# Table of elastic constant C33, shear modulus and volume per atom for crystals that contain tantalum

The table below lists the elastic constant C33, shear modulus and volume per atom of 17 crystals that contain tantalum. All values were calculated with MACE-MPA-0 in MACE.

```json
[
  {"crystal": "RbTaCuN2", "structure": "P-4m2", "C33 (GPa)": 56.17, "shear modulus (GPa)": 16.26, "volume per atom (Å³)": 18.0},
  {"crystal": "Ta3Fe3S8", "structure": "R-3m", "C33 (GPa)": 110.21, "shear modulus (GPa)": 16.09, "volume per atom (Å³)": 17.9},
  {"crystal": "Ta4CBr", "structure": "P4mm", "C33 (GPa)": 190.35, "shear modulus (GPa)": 46.13, "volume per atom (Å³)": 17.0},
  {"crystal": "Ta4BrN", "structure": "P4mm", "C33 (GPa)": 153.59, "shear modulus (GPa)": 23.61, "volume per atom (Å³)": 16.8},
  {"crystal": "Ta3GaRu2", "structure": "P4/mmm", "C33 (GPa)": 276.40, "shear modulus (GPa)": 71.74, "volume per atom (Å³)": 16.4},
  {"crystal": "TaIr2Mo5", "structure": "P-4m2", "C33 (GPa)": 368.97, "shear modulus (GPa)": 80.46, "volume per atom (Å³)": 15.6},
  {"crystal": "TaNbV3Mn", "structure": "R3m", "C33 (GPa)": 357.90, "shear modulus (GPa)": 86.65, "volume per atom (Å³)": 14.8},
  {"crystal": "BaTa2PbO6", "structure": "P4/mmm", "C33 (GPa)": 292.73, "shear modulus (GPa)": 66.74, "volume per atom (Å³)": 14.0},
  {"crystal": "Na2TaNbO6", "structure": "P4mm", "C33 (GPa)": 143.29, "shear modulus (GPa)": 64.08, "volume per atom (Å³)": 12.9},
  {"crystal": "Ta3W3C4", "structure": "P3m1", "C33 (GPa)": 504.37, "shear modulus (GPa)": 110.13, "volume per atom (Å³)": 12.3},
  {"crystal": "Ta2ZnO6", "structure": "P4_2/mnm", "C33 (GPa)": 375.06, "shear modulus (GPa)": 83.46, "volume per atom (Å³)": 11.9},
  {"crystal": "Ta3W3N4", "structure": "P4mm", "C33 (GPa)": 323.36, "shear modulus (GPa)": 96.82, "volume per atom (Å³)": 11.7},
  {"crystal": "HfTaAl4C5", "structure": "R3m", "C33 (GPa)": 345.19, "shear modulus (GPa)": 117.28, "volume per atom (Å³)": 11.6},
  {"crystal": "ZrTaN2", "structure": "P-6m2", "C33 (GPa)": 517.00, "shear modulus (GPa)": 150.58, "volume per atom (Å³)": 11.4},
  {"crystal": "HfTa2CN2", "structure": "P-3m1", "C33 (GPa)": 439.84, "shear modulus (GPa)": 139.07, "volume per atom (Å³)": 11.2},
  {"crystal": "Ta2MoN3", "structure": "P-6", "C33 (GPa)": 447.31, "shear modulus (GPa)": 68.50, "volume per atom (Å³)": 11.0},
  {"crystal": "TaMoN2", "structure": "P-6", "C33 (GPa)": 429.84, "shear modulus (GPa)": 63.71, "volume per atom (Å³)": 10.9}
]
```

Of all the crystals in the table, ZrTaN2 had the highest elastic constant C33 (517.00 GPa), and RbTaCuN2 had the lowest elastic constant C33 (56.17 GPa). Crystals with a higher elastic constant C33 tended to have a smaller volume per atom. The trend was broken by Ta3GaRu2 and Na2TaNbO6: although the elastic constant C33 of Ta3GaRu2 (276.40 GPa) was higher than that of Na2TaNbO6 (143.29 GPa), its volume per atom (16.4 Å³) was larger than that of Na2TaNbO6 (12.9 Å³). TaIr2Mo5 and Ta3W3N4 likewise went against the tendency. In our results TaIr2Mo5 showed the higher elastic constant C33 (368.97 GPa versus 323.36 GPa) together with a larger volume per atom (15.6 Å³ versus 11.7 Å³). For the 3 crystals that contain molybdenum, the mean elastic constant C33 came to 415.37 GPa, compared with 291.82 GPa for all the others.